For 10 elemental crystals, the bulk modulus and elastic constant C11 given here come from PET-OMat-S calculations run in UPET.

```
crystal  structure  bulk modulus (GPa)  C11 (GPa)
C              R-3               351.9     1057.9
Tc             fcc               250.6      359.9
Ni           Fd-3m               182.7      260.8
Pd             hcp               159.4      212.5
Be             hcp               120.2      270.1
Zr          P6/mmm                95.7      162.6
Ag             fcc                87.4      102.5
Mg             fcc                27.5       35.0
Sr             fcc                11.6       14.3
Na          I4/mmm                 7.9        8.9
```

Among these crystals, the highest elastic constant C11 belongs to C and the lowest elastic constant C11 to Na. As a rule, though not strictly, bulk moduli and elastic constants C11 rise together in this table. The tendency does not hold for Ni and Be. With a higher bulk modulus (182.7 GPa against 120.2 GPa), Ni still has a lower elastic constant C11 (260.8 GPa against 270.1 GPa).